### Computed defect formation energy and maximum gap near the Fermi level for point defects in crystals that contain oxygen

For 9 point defects in crystals that contain oxygen, the table gives the defect formation energy and maximum gap near the Fermi level. The calculations used PBEsol as implemented in Quantum ESPRESSO 7.5.

```
crystal	crystal structure	defect	defect formation energy (eV)	max. gap near the Fermi level (eV)
AlInCu2O4	R-3m	Li interstitial, cell of 33 atoms	0.0	0.33
Na3Cu5O4	Cm	Cu-on-Na antisite (10-fold site), cell of 24 atoms	1.6	0.67
SrBi2O6	P-31m	Bi interstitial, cell of 28 atoms	-0.7	0.87
LiAg3O2	Ibam	Ag vacancy (4-fold site), cell of 23 atoms	1.1	1.08
YAlIn2O6	R3	O vacancy (site 2 of 2), cell of 39 atoms	4.6	1.77
MgZnO2	Pmc2_1	O vacancy (site 2 of 2), cell of 31 atoms	4.8	2.17
BaO2	Immm	Ba vacancy, −1.6% biaxial strain in the (100) plane, cell of 23 atoms	0.6	2.23
ZrO2	P2_1/c	O vacancy (3-fold site), cell of 23 atoms	6.3	2.92
AlGaO3	Cm	Ga vacancy (4-fold site), cell of 29 atoms	9.5	3.00
```

Crystals with a larger maximum gap near the Fermi level mostly have a higher defect formation energy as well. The tendency does not hold for the Ba vacancy in BaO2 and the Cu-on-Na antisite in Na3Cu5O4. Although the maximum gap near the Fermi level of the Ba vacancy in BaO2 is larger (2.23 eV against 0.67 eV), its defect formation energy is lower (0.6 eV against 1.6 eV). The defects carry no charge. Their energies refer to atoms exchanged with the pure elements.